We take 11 point defects in crystals that contain strontium and compare their distance to the site's neighbours and maximum gap near the Fermi level, calculated with PBEsol using the unnamed code.

```
crystal	crystal structure	defect	mean distance to neighbours (Å)	max. gap near the Fermi level (eV)
SrWO4	I4_1/a	10% Lu	2.3634	4.206
BaSrHf2O6	Imm2	16.7% F	2.2262	3.918
SrHfO3	Pnma	25% Ta	2.0184	3.425
Sr2SnO4	Cmce	In-doped, cell of 28 atoms	2.1268	2.947
Sr2ZnMoO6	I4/m	W-doped, cell of 40 atoms	1.9174	2.293
SrS	rock salt	Se-doped, cell of 54 atoms	3.0375	2.276
SrLu2O4	Cmcm	In-doped, cell of 28 atoms	2.5847	1.409
SrYCuSe3	Cmcm	16.7% Pd	2.5655	0.906
SrSnO3	Imma	2.78% P	2.4015	0.466
SrGa2Te4	Cccm	Ba-doped, cell of 28 atoms	3.5050	0.258
SrEuMg4Sb4	P2/m	12.5% Ge	2.7106	0.205
```

The distance to the site's neighbours spans from W-doped Sr2ZnMoO6, at 1.9174 Å, to Ba-doped SrGa2Te4, at 3.5050 Å. Crystals with a larger distance to the site's neighbours tend to have a smaller maximum gap near the Fermi level, though not in every case. The trend fails for SrWO4 with 10% Lu and W-doped Sr2ZnMoO6. SrWO4 with 10% Lu leads in distance to the site's neighbours, 2.3634 Å to 1.9174 Å, and yet its maximum gap near the Fermi level of 4.206 eV is larger than the 2.293 eV of W-doped Sr2ZnMoO6. The same thing happens with Se-doped SrS and SrSnO3 with 2.78% P. Se-doped SrS has the larger distance to the site's neighbours of the two, 3.0375 Å compared with 2.4015 Å, and still its maximum gap near the Fermi level of 2.276 eV is larger than that of SrSnO3 with 2.78% P, which is 0.466 eV. SrWO4 with 10% Lu and SrSnO3 with 2.78% P have nearly the same distance to the site's neighbours, 2.3634 Å and 2.4015 Å, but clearly different maximum gaps near the Fermi level, 4.206 eV and 0.466 eV. For the 7 crystals that contain oxygen, the mean distance to the site's neighbours comes to 2.2341 Å. The others average 2.9546 Å.